# Data on crystals that contain hafnium: band gaps

This table collects calculated band gaps for 10 crystals that contain hafnium, obtained with HSE06 as implemented in VASP. Structural relaxation preceded the calculations and was done with r2SCAN. No calculation is needed for the mean atomic mass, which is determined by the formula.

| crystal | structure | mean atomic mass (u) | band gap (eV) |
|---|---|---|---|
| Sr2HfSnO6 | C2/m | 56.8 | 5.9 |
| Hf3SiO8 | Cmmm | 57.6 | 4.4 |
| Sr2HfTiO6 | P4mm | 49.8 | 4.1 |
| HfSnPb2O6 | P4mm | 80.8 | 3.6 |
| ZrHfPb2O6 | P4/mmm | 78.0 | 3.5 |
| Hf2TeN2 | P-3m1 | 102.5 | 0.0 |
| HfMoN2 | P-3m1 | 75.6 | 0.0 |
| HfIr | P4/mmm | 185.4 | 0.0 |
| HfTa2SiC4 | P3m1 | 77.1 | 0.0 |
| Hf3Pd5 | P4/mmm | 133.4 | 0.0 |

With almost equal mean atomic mass, 78.0 u for ZrHfPb2O6 and 77.1 u for HfTa2SiC4, the two differ clearly in band gap: 3.5 eV against 0.0 eV. On the whole, the band gap runs against the mean atomic mass, with a higher mean atomic mass usually accompanied by a smaller band gap. One case against the tendency: HfSnPb2O6, with a higher mean atomic mass than HfMoN2 (80.8 u against 75.6 u), has a band gap of 3.6 eV, which is larger than the 0.0 eV of HfMoN2.